### Calculated mean nearest-neighbour distance, Debye temperature and elastic constant C12 for crystals of space group R3

PBEsol calculations in the unnamed plane-wave code gave the mean nearest-neighbour distance, Debye temperature and elastic constant C12 listed here for 11 crystals of space group R3.

```json
[
  {"crystal": "LiTa2AgSe6", "mean nearest-neighbour distance (Å)": 2.48, "elastic Debye temperature (K)": 191.4, "C12 (GPa)": 46.4},
  {"crystal": "Ru4Si3C", "mean nearest-neighbour distance (Å)": 2.19, "elastic Debye temperature (K)": 507.9, "C12 (GPa)": 149.1},
  {"crystal": "Co3IrSi4", "mean nearest-neighbour distance (Å)": 2.32, "elastic Debye temperature (K)": 515.3, "C12 (GPa)": 174.4},
  {"crystal": "LaSc2GaO6", "mean nearest-neighbour distance (Å)": 2.05, "elastic Debye temperature (K)": 520.5, "C12 (GPa)": 147.1},
  {"crystal": "Y3AlO6", "mean nearest-neighbour distance (Å)": 2.03, "elastic Debye temperature (K)": 528.5, "C12 (GPa)": 147.8},
  {"crystal": "Si13Sn", "mean nearest-neighbour distance (Å)": 2.36, "elastic Debye temperature (K)": 546.9, "C12 (GPa)": 50.7},
  {"crystal": "MgCdGeSnO6", "mean nearest-neighbour distance (Å)": 1.97, "elastic Debye temperature (K)": 551.0, "C12 (GPa)": 135.2},
  {"crystal": "Y2ScAlO6", "mean nearest-neighbour distance (Å)": 2.02, "elastic Debye temperature (K)": 572.8, "C12 (GPa)": 152.4},
  {"crystal": "Ni3SeO6", "mean nearest-neighbour distance (Å)": 1.91, "elastic Debye temperature (K)": 574.2, "C12 (GPa)": 154.2},
  {"crystal": "LaAl2GaO6", "mean nearest-neighbour distance (Å)": 1.96, "elastic Debye temperature (K)": 604.5, "C12 (GPa)": 139.6},
  {"crystal": "ScAl2GaO6", "mean nearest-neighbour distance (Å)": 1.91, "elastic Debye temperature (K)": 753.4, "C12 (GPa)": 174.1}
]
```

Of the crystals listed, ScAl2GaO6 had the highest Debye temperature, 753.4 K, and LiTa2AgSe6 the lowest Debye temperature, 191.4 K. Where the mean nearest-neighbour distance was larger, the Debye temperature was mostly lower. The comparison of Si13Sn with Ru4Si3C ran the other way. With 2.36 Å against 2.19 Å, Si13Sn had the larger mean nearest-neighbour distance, yet its Debye temperature of 546.9 K was higher than the 507.9 K of Ru4Si3C. Of the crystals listed, 7 contain oxygen. Their mean Debye temperature was 586.4 K, that of the others 440.4 K.